# Crystals of space group R3m that contain sulfur, calculated net spin moments per atom

Table lists 9 crystals of space group R3m that contain sulfur with net spin moments per atom, calculated with LDA in CP2K. Geometry from a prior relaxation with PBEsol. The mean atomic mass needs no calculation and is given from the formula.

```
crystal    mean atomic mass (u)  net moment per atom (μB)
Co3Si2SeS                 49.14                     0.000
Co3Sn2SeS                 75.04                     0.089
NaVS2                     34.51                     0.499
CrAgSeS                   67.72                     0.750
CrCuS2                    44.92                     0.750
CdFeSO                    54.08                     0.952
MnCdSeS                   69.59                     1.245
MnFeSeS                   55.45                     1.260
MnFeSO                    39.71                     1.855
```

No clear relation between net spin moment per atom and mean atomic mass in this table. Of all entries, MnFeSO has the largest net spin moment per atom and Co3Si2SeS the smallest (1.855 μB and 0.000 μB).

Whether every crystal listed here can be synthesized is not settled by calculations of this kind, and some are known only on paper.